Crystals with the cubic Laves structure and their shear modulus and lattice parameter a

Here we collect the shear modulus and lattice parameter a of 6 crystals with the cubic Laves structure. The values come from calculations with CHGNet 0.3.0, run in the chgnet package. The formula alone gives the mean atomic mass. No calculation is needed for it.

| crystal | shear modulus (GPa) | mean atomic mass (u) | a (Å) |
|---|---|---|---|
| LaAl2 | 12 | 64.3 | 8.1411 |
| HfCd2 | 29 | 134.4 | 7.9730 |
| DyAl2 | 12 | 72.2 | 7.8660 |
| ScAl2 | 12 | 33.0 | 7.5738 |
| HfZn2 | 19 | 103.1 | 7.3581 |
| HfCo2 | 34 | 98.8 | 6.8669 |

A mean shear modulus of 12 GPa holds for the 3 crystals that contain aluminium. The other crystals have a mean shear modulus of 27 GPa. Crystals with a higher mean atomic mass mostly have a higher shear modulus as well. HfCd2 and HfCo2 break the pattern. The mean atomic mass is 134.4 u for HfCd2 and 98.8 u for HfCo2. The shear modulus is 29 GPa for HfCd2 and 34 GPa for HfCo2, so that of HfCd2 is lower.